We consider 12 point defects in crystals that contain chlorine. Their maximum atomic spin moment and gap between filled and empty levels were calculated with VASP 6.6.1 at the LDA level and are listed below. The crystal structures had been relaxed with PBEsol before these calculations.

```
crystal,crystal structure,defect,max. spin moment of an atom (μB),gap between filled and empty levels (eV)
NaCl,rock salt,"Cl vacancy, cell of 31 atoms",0.01,0.05
K2PdCl4,P4/mmm,"Cl vacancy, +0.75% biaxial strain in the (001) plane, cell of 27 atoms",0.57,0.30
TiCdCl6,–,"Nb-doped, sheet, cell of 32 atoms",0.46,0.02
LiCl,Immm,"Cd-doped, +1.5% biaxial strain in the (110) plane, cell of 54 atoms",0.33,0.06
ZrHfN2Cl2,–,"Hf vacancy, sheet, cell of 23 atoms",0.28,0.09
Li5PS4Cl2,Amm2,6.25% Bi,0.35,0.03
Na4BrCl3,Pm-3m,"Te-doped, cell of 32 atoms",0.40,0.00
PbClF,Pmmn,"Cl vacancy, −2% biaxial strain in the (100) plane, cell of 23 atoms",0.09,0.03
WPCl,–,"P-on-Cl antisite, sheet, cell of 36 atoms",0.00,0.00
Cr3AlCl4O4,–,"Cr vacancy (6-fold site), sheet, cell of 23 atoms",2.39,0.00
KCl,Immm,"Se-doped, −1% biaxial strain in the (110) plane, cell of 32 atoms",0.48,0.00
Cs2PtCl6,Fm-3m,"Pt vacancy, cell of 35 atoms",0.62,0.48
```

No clear connection between the gap between filled and empty levels and the maximum atomic spin moment can be seen among these crystals.